For 15 crystals of space group Pmm2 that contain palladium, the degree of spin polarisation near the Fermi level, density of states near the Fermi level and net spin moment per atom given here were calculated with PBE, using Quantum ESPRESSO 7.5.

<table>
<tr><th>crystal</th><th>degree of spin polarisation (%)</th><th>DOS within 0.2 eV of the Fermi level (states/eV per atom)</th><th>net moment per atom (μB)</th></tr>
<tr><td>Ni2PdPt</td><td>76.47</td><td>1.76</td><td>0.6</td></tr>
<tr><td>Co2Ni2PdPt3</td><td>69.74</td><td>1.40</td><td>0.9</td></tr>
<tr><td>MnCoPd3Pt3</td><td>37.72</td><td>1.16</td><td>1.0</td></tr>
<tr><td>CoNiPd2</td><td>75.08</td><td>1.13</td><td>0.8</td></tr>
<tr><td>MnCoNi3Pd3</td><td>71.04</td><td>1.11</td><td>1.1</td></tr>
<tr><td>Co2NiPd</td><td>71.83</td><td>1.04</td><td>1.2</td></tr>
<tr><td>MnFe2Ni3Pd2</td><td>62.24</td><td>0.90</td><td>1.6</td></tr>
<tr><td>MnFe3CoPd3</td><td>65.91</td><td>0.89</td><td>1.9</td></tr>
<tr><td>Fe2Ni2PdPt3</td><td>54.73</td><td>0.83</td><td>1.2</td></tr>
<tr><td>MnCoPdPt</td><td>49.09</td><td>0.81</td><td>1.6</td></tr>
<tr><td>Fe3Pd5</td><td>63.68</td><td>0.80</td><td>1.3</td></tr>
<tr><td>Fe2Ni3Pd2Pt</td><td>57.19</td><td>0.80</td><td>1.2</td></tr>
<tr><td>Fe2Co3Ni2Pd</td><td>61.31</td><td>0.78</td><td>1.5</td></tr>
<tr><td>MnCoNiPd</td><td>55.62</td><td>0.74</td><td>1.6</td></tr>
<tr><td>Fe2CoNi3Pd2</td><td>58.31</td><td>0.72</td><td>1.3</td></tr>
</table>

Of all entries, the net spin moment per atom is largest for MnFe3CoPd3 and smallest for Ni2PdPt, the values being 1.9 μB and 0.6 μB respectively. In general, a larger net spin moment per atom goes together with a lower density of states near the Fermi level in this set, although the relation is not strict. MnFe3CoPd3 and Fe2CoNi3Pd2 illustrate that the relation is not strict: MnFe3CoPd3 has the larger net spin moment per atom of the two (1.9 μB against 1.3 μB), yet the higher density of states near the Fermi level (0.89 states/eV per atom against 0.72 states/eV per atom). Averaged over the 6 crystals that contain manganese, the net spin moment per atom is 1.5 μB. For the others it is 1.1 μB.